Calculated volume per atom, density of states near the Fermi level and lattice parameter c of crystals of space group C222

The volume per atom, density of states near the Fermi level and lattice parameter c of the 9 crystals of space group C222 in the following table are calculated values, obtained with HSE06 as implemented in the unnamed code. Whether every crystal listed here can be made is not something these calculations reveal, and some are known only as computed structures.

```json
[
  {"crystal": "V2Zn5Al", "volume per atom (Å³)": 15.1, "DOS within 0.2 eV of the Fermi level (states/eV per atom)": 0.275, "c (Å)": 5.404},
  {"crystal": "Ti2NbGe6", "volume per atom (Å³)": 15.7, "DOS within 0.2 eV of the Fermi level (states/eV per atom)": 0.271, "c (Å)": 6.760},
  {"crystal": "Ti2TaGe6", "volume per atom (Å³)": 15.7, "DOS within 0.2 eV of the Fermi level (states/eV per atom)": 0.263, "c (Å)": 6.757},
  {"crystal": "Ti2VSi4Ge2", "volume per atom (Å³)": 13.9, "DOS within 0.2 eV of the Fermi level (states/eV per atom)": 0.263, "c (Å)": 6.515},
  {"crystal": "Ti2NbSi4Ge2", "volume per atom (Å³)": 14.6, "DOS within 0.2 eV of the Fermi level (states/eV per atom)": 0.241, "c (Å)": 6.611},
  {"crystal": "Ti2TaSi4Ge2", "volume per atom (Å³)": 14.6, "DOS within 0.2 eV of the Fermi level (states/eV per atom)": 0.234, "c (Å)": 6.607},
  {"crystal": "Ti2MoSi4Ge2", "volume per atom (Å³)": 14.2, "DOS within 0.2 eV of the Fermi level (states/eV per atom)": 0.228, "c (Å)": 6.522},
  {"crystal": "NbMo2Si6", "volume per atom (Å³)": 13.6, "DOS within 0.2 eV of the Fermi level (states/eV per atom)": 0.220, "c (Å)": 6.510},
  {"crystal": "NbW2Si6", "volume per atom (Å³)": 13.6, "DOS within 0.2 eV of the Fermi level (states/eV per atom)": 0.194, "c (Å)": 6.522}
]
```

In general, a higher density of states near the Fermi level goes along with a larger volume per atom in this set. Ti2VSi4Ge2 and Ti2TaSi4Ge2 go against this: Ti2VSi4Ge2 has the higher density of states near the Fermi level of the two (0.263 states/eV per atom against 0.234 states/eV per atom), yet its volume per atom is smaller (13.9 Å³ against 14.6 Å³). For the 6 crystals that contain silicon, the mean volume per atom comes to 14.1 Å³, and for the others to 15.5 Å³.